**Crystals that contain cadmium: calculated band gap and density**

Listed below are band gap and density for 13 crystals that contain cadmium. None of the values is measured, since all come from AM05 calculations in SIESTA.

| crystal | band gap (eV) | density (g/cm³) |
|---|---|---|
| Al6Cd4SO12 (I-43m) | 2.897 | 3.948 |
| Cd3SeS2 (Imm2) | 1.004 | 5.154 |
| ZnCd2Te3 (Cmc2_1) | 0.951 | 5.691 |
| Cd2SeS (R3m) | 0.802 | 5.139 |
| CdPbSeS (R3m) | 0.618 | 7.351 |
| Zn3CdO4 (Pm) | 0.411 | 5.976 |
| CdAu (Pmma) | 0.000 | 13.991 |
| Cd2CuAuPb2 (F222) | 0.000 | 11.391 |
| Cd2SbCl (R-3m) | 0.000 | 6.049 |
| KCdI2Br (P4/mmm) | 0.000 | 4.163 |
| SrCd2Sb2 (P-3m1) | 0.000 | 6.145 |
| TlCd (P4/mmm) | 0.000 | 10.353 |
| ZnCdCu2O4 (P4/mmm) | 0.000 | 7.360 |

CdAu shows the highest density in the table, with 13.991 g/cm³. Al6Cd4SO12 lies at the other end, with 3.948 g/cm³. Crystals with a higher density tend to have a smaller band gap. A counterexample is found in CdPbSeS and KCdI2Br. With 7.351 g/cm³ against 4.163 g/cm³, CdPbSeS has the higher density. With 0.618 eV against 0.000 eV, its band gap is still larger than that of KCdI2Br.